**Films with (0001) faces, work function and density of states near the Fermi level**

Table of work function and density of states near the Fermi level, calculated with LDA in VASP 6.6.1, covering 11 films with (0001) faces. These calculations use geometries relaxed earlier with r2SCAN.

<table>
<tr><th>crystal</th><th>crystal structure</th><th>film</th><th>work function (eV)</th><th>DOS within 0.2 eV of the Fermi level (states/eV per atom)</th></tr>
<tr><td>Zr3N2(0001)</td><td>R-3c</td><td>10.4 Å</td><td>4.668</td><td>0.8</td></tr>
<tr><td>Cu3Sn(0001)</td><td>P6_3/mmc</td><td>6.4 Å</td><td>4.850</td><td>0.4</td></tr>
<tr><td>WMo2(0001)</td><td>CdI2 type</td><td>13.6 Å</td><td>4.346</td><td>0.8</td></tr>
<tr><td>InNi3(0001)</td><td>P6_3/mmc</td><td>10.4 Å</td><td>5.035</td><td>1.4</td></tr>
<tr><td>Ti4Al3(0001)</td><td>P6_3/m</td><td>11.2 Å</td><td>4.491</td><td>1.1</td></tr>
<tr><td>Sc3Al(0001)</td><td>P6_3/mmc</td><td>5.0 Å</td><td>3.906</td><td>1.8</td></tr>
<tr><td>BaPb3(0001)</td><td>R-3m</td><td>5.7 Å</td><td>2.966</td><td>0.5</td></tr>
<tr><td>PaPt3(0001)</td><td>P6_3/mmc</td><td>10.1 Å</td><td>4.682</td><td>0.7</td></tr>
<tr><td>Ag3Au2(0001)</td><td>R-3m</td><td>11.8 Å</td><td>4.980</td><td>0.3</td></tr>
<tr><td>NbSi2(0001)</td><td>P6_222</td><td>11.0 Å</td><td>4.320</td><td>0.8</td></tr>
<tr><td>Nb3S4(0001)</td><td>P6_3/m</td><td>8.4 Å</td><td>4.648</td><td>0.7</td></tr>
</table>

Sc3Al(0001) has the highest density of states near the Fermi level, at 1.8 states/eV per atom. Ag3Au2(0001) has the lowest, at 0.3 states/eV per atom. No clear trend links the density of states near the Fermi level to the work function here.